Calculated volume per atom, density and c-axis lattice thermal conductivity at 300 K of crystals of space group R3m that contain antimony

The entries of the following table give the volume per atom, density and c-axis lattice thermal conductivity at 300 K of 8 crystals of space group R3m that contain antimony, as computed with PET-MAD-S 1.6 in UPET. The mean atomic mass given in the table is not a calculated result but follows directly from the chemical formula.

| crystal | volume per atom (Å³) | density (g/cm³) | c-axis lattice thermal conductivity at 300 K (W/(m K)) | mean atomic mass (u) |
|---|---|---|---|---|
| B2SbAs | 15.9 | 5.712 | 160.63 | 55 |
| Ga7Sb2As4P | 24.1 | 5.226 | 12.71 | 76 |
| Al4Sb3As | 27.8 | 4.086 | 24.20 | 69 |
| In5SbAsP3 | 27.9 | 5.137 | 7.81 | 86 |
| Al3GaSb4 | 29.4 | 4.505 | 27.50 | 80 |
| InAlSb2 | 32.1 | 4.977 | 12.70 | 96 |
| In7Sb6As | 34.0 | 5.617 | 10.43 | 115 |
| GaIn6Sb7 | 34.1 | 5.598 | 10.54 | 115 |

The two ends of the range in volume per atom are marked by GaIn6Sb7, with 34.1 Å³, and by B2SbAs, with 15.9 Å³. On the whole, the volume per atom follows the mean atomic mass, with crystals of higher mean atomic mass mostly showing a larger volume per atom. The trend does not hold for every pair. For Ga7Sb2As4P the mean atomic mass is 76 u, higher than the 69 u of Al4Sb3As, but the volume per atom of Ga7Sb2As4P is 24.1 Å³, which is smaller than the 27.8 Å³ found for Al4Sb3As. The 4 crystals that contain indium have a mean volume per atom of 32.0 Å³, while the mean for the remaining crystals is 24.3 Å³.